### Calculated longitudinal speed of sound, lattice parameter b and lattice parameter c for crystals of space group Cmmm that contain nitrogen

This log entry collects the longitudinal speed of sound, lattice parameter b and lattice parameter c of 9 crystals of space group Cmmm that contain nitrogen, calculated at the PBEsol level in Quantum ESPRESSO.

| crystal | longitudinal speed of sound (km/s) | b (Å) | c (Å) |
|---|---|---|---|
| Y3InN4 | 6.9 | 9.6940 | 3.41 |
| Y3GaN4 | 6.8 | 9.7683 | 3.32 |
| YSc2InN4 | 7.7 | 9.3218 | 3.28 |
| YAlIn2N4 | 6.8 | 9.0316 | 3.26 |
| Sc3InN4 | 8.4 | 9.0661 | 3.20 |
| ScAlIn2N4 | 7.4 | 8.9373 | 3.18 |
| Sc2AlInN4 | 8.5 | 8.8907 | 3.11 |
| Sc3AlN4 | 10.0 | 8.7937 | 3.10 |
| YAl3N4 | 9.4 | 8.5228 | 3.06 |

The 6 crystals that contain indium have a mean longitudinal speed of sound of 7.6 km/s, against 8.7 km/s for the rest. On the whole, longitudinal speed of sound and lattice parameter c move in opposite directions. Where the longitudinal speed of sound is higher, the lattice parameter c is mostly smaller. Not every pair follows the tendency. The longitudinal speed of sound of Y3InN4 is higher than that of YAlIn2N4 (6.9 km/s versus 6.8 km/s), while its lattice parameter c of 3.41 Å is larger than the 3.26 Å of YAlIn2N4.